# Results for point defects in crystals that contain manganese: substitution energy, change in volume per atom, maximum atomic spin moment and gap between filled and empty levels

We calculated the substitution energy, change in volume per atom, maximum atomic spin moment and gap between filled and empty levels of 9 point defects in crystals that contain manganese. The calculations used r2SCAN and were run in VASP 6.6.1.

```
crystal   crystal structure                      defect  substitution energy (eV)  change in volume (%)  max. spin moment of an atom (μB)  gap between filled and empty levels (eV)
Rb2MnF4              I4/mmm  Ni-doped, cell of 28 atoms                     1.867                -2.137                              4.57                                       2.1
Sr2MnO4              I4/mmm  Fe-doped, cell of 28 atoms                     2.034                 0.816                              3.35                                       0.0
MnAl2O4              spinel  Fe-doped, cell of 56 atoms                     1.715                -0.268                              4.44                                       0.0
MnGa2S4                 I-4  Sn-doped, cell of 35 atoms                     1.863                 2.375                              4.38                                       0.6
MnF2               P4_2/mnm  Fe-doped, cell of 24 atoms                     1.647                -1.038                              4.60                                       1.2
MnS                    R-3m  Sb-doped, cell of 28 atoms                     3.759                 2.552                              4.36                                       0.1
MnCd3Te4               Pmm2  Bi-doped, cell of 32 atoms                     2.037                 0.222                              4.38                                       0.0
MgMnO2                 C2/m  Fe-doped, cell of 32 atoms                     1.325                -0.498                              4.48                                       1.3
VMnCuO4                Cmcm  Ti-doped, cell of 28 atoms                    -1.002                -0.372                              4.42                                       0.0
```

Crystals with a larger maximum atomic spin moment mostly have a smaller change in volume per atom. Compare Fe-doped MnAl2O4 with Ti-doped VMnCuO4. The maximum atomic spin moment is 4.44 μB for Fe-doped MnAl2O4 and 4.42 μB for Ti-doped VMnCuO4. The change in volume per atom is -0.268 % for Fe-doped MnAl2O4 and -0.372 % for Ti-doped VMnCuO4, so it is larger for the crystal with the larger maximum atomic spin moment. A similar maximum atomic spin moment does not mean a similar change in volume per atom. Sb-doped MnS has 4.36 μB and Bi-doped MnCd3Te4 has 4.38 μB, but their changes in volume per atom are 2.552 % and 0.222 %. The change in volume per atom ranges from -2.137 % for Ni-doped Rb2MnF4 to 2.552 % for Sb-doped MnS. The defect energies are for neutral defects. Atoms are exchanged with the pure elements.